The following table gives calculated values for 18 films with (10-10) faces. The surface energy and mean nearest-neighbour distance were computed with MEAM, and all runs were performed with LAMMPS 22 Jul 2025.

| crystal | crystal structure | film | surface energy (J/m²) | mean nearest-neighbour distance (Å) |
|---|---|---|---|---|
| Ir(10-10) | hcp | 11.8 Å | 2.863 | 2.708 |
| FePt(10-10) | R-3m | 3.9 Å | 2.426 | 2.554 |
| Ti(10-10) | hcp | 10.1 Å | 2.304 | 2.851 |
| Zr(10-10) | hcp | 16.5 Å | 2.158 | 3.150 |
| Co2Pd(10-10) | CdI2 type | 9.1 Å | 2.006 | 2.488 |
| Co(10-10) | P6_3/mmc | 6.5 Å | 1.988 | 2.453 |
| FePd(10-10) | R-3m | 4.6 Å | 1.952 | 2.555 |
| NiPt(10-10) | R-3m | 5.4 Å | 1.866 | 2.501 |
| Co2Cu(10-10) | P-3m1 | 10.7 Å | 1.849 | 2.456 |
| CuPt(10-10) | R-3m | 5.5 Å | 1.748 | 2.530 |
| Pt(10-10) | hcp | 12.0 Å | 1.657 | 2.666 |
| AlN(10-10) | wurtzite | 21.4 Å | 1.613 | 1.887 |
| CoCu(10-10) | P-3m1 | 4.4 Å | 1.585 | 2.429 |
| Ni2Pd(10-10) | CdI2 type | 11.4 Å | 1.549 | 2.488 |
| NiPd5(10-10) | P-3m1 | 4.8 Å | 1.537 | 2.573 |
| Cu5Pt(10-10) | P-3m1 | 4.5 Å | 1.376 | 2.458 |
| CaMg2(10-10) | P6_3/mmc | 16.2 Å | 0.686 | 3.201 |
| Al(10-10) | P6_3/mmc | 12.4 Å | 0.648 | 2.817 |

The data do not show any evident connection between the mean nearest-neighbour distance and the surface energy. At the upper end of the range, CaMg2(10-10) reaches a mean nearest-neighbour distance of 3.201 Å. At the lower end stands AlN(10-10), with 1.887 Å. An almost identical mean nearest-neighbour distance, 3.150 Å for Zr(10-10) and 3.201 Å for CaMg2(10-10), does not lead to a similar surface energy. The values are 2.158 J/m² and 0.686 J/m².